Calculated values of elastic constant C13, density of states near the Fermi level and shear modulus for crystals that contain aluminium

For 12 crystals that contain aluminium, the elastic constant C13, density of states near the Fermi level and shear modulus were calculated with PBEsol using VASP, and the results are given in the table.

```json
[
  {"crystal": "AlIn3Sb3As (R3m)", "C13 (GPa)": 27.10, "DOS within 0.2 eV of the Fermi level (states/eV per atom)": 0.489, "shear modulus (GPa)": 22},
  {"crystal": "AlCdS2F (P4/mmm)", "C13 (GPa)": 36.46, "DOS within 0.2 eV of the Fermi level (states/eV per atom)": 0.172, "shear modulus (GPa)": 45},
  {"crystal": "Al2Cu (P4/mmm)", "C13 (GPa)": 70.30, "DOS within 0.2 eV of the Fermi level (states/eV per atom)": 0.294, "shear modulus (GPa)": 56},
  {"crystal": "ZrHf3Al2C2 (P3m1)", "C13 (GPa)": 71.12, "DOS within 0.2 eV of the Fermi level (states/eV per atom)": 0.308, "shear modulus (GPa)": 108},
  {"crystal": "Al3CuPt (P3m1)", "C13 (GPa)": 71.51, "DOS within 0.2 eV of the Fermi level (states/eV per atom)": 0.202, "shear modulus (GPa)": 75},
  {"crystal": "AlGaCO (P3m1)", "C13 (GPa)": 95.42, "DOS within 0.2 eV of the Fermi level (states/eV per atom)": 0.083, "shear modulus (GPa)": 59},
  {"crystal": "TiAlAu (P6_3/mmc)", "C13 (GPa)": 98.16, "DOS within 0.2 eV of the Fermi level (states/eV per atom)": 0.908, "shear modulus (GPa)": 61},
  {"crystal": "Al3CuRu (I4mm)", "C13 (GPa)": 107.55, "DOS within 0.2 eV of the Fermi level (states/eV per atom)": 0.284, "shear modulus (GPa)": 81},
  {"crystal": "TiAl2Rh (P4/mmm)", "C13 (GPa)": 119.70, "DOS within 0.2 eV of the Fermi level (states/eV per atom)": 0.723, "shear modulus (GPa)": 70},
  {"crystal": "TiAlNiRu (P4mm)", "C13 (GPa)": 124.99, "DOS within 0.2 eV of the Fermi level (states/eV per atom)": 0.380, "shear modulus (GPa)": 97},
  {"crystal": "Al3Ni2Rh (P4/mmm)", "C13 (GPa)": 152.54, "DOS within 0.2 eV of the Fermi level (states/eV per atom)": 0.384, "shear modulus (GPa)": 90},
  {"crystal": "TaAlRhRu (P4mm)", "C13 (GPa)": 201.07, "DOS within 0.2 eV of the Fermi level (states/eV per atom)": 0.578, "shear modulus (GPa)": 94}
]
```

The shear modulus is highest for ZrHf3Al2C2 (108 GPa) and lowest for AlIn3Sb3As (22 GPa). A broad positive relation between shear modulus and elastic constant C13 is seen: the crystals with a higher shear modulus mostly show a higher elastic constant C13. The tendency does not hold for ZrHf3Al2C2 and TiAl2Rh. With a shear modulus of 108 GPa, ZrHf3Al2C2 exceeds TiAl2Rh (70 GPa), but its elastic constant C13, 71.12 GPa, is lower than that of TiAl2Rh, 119.70 GPa.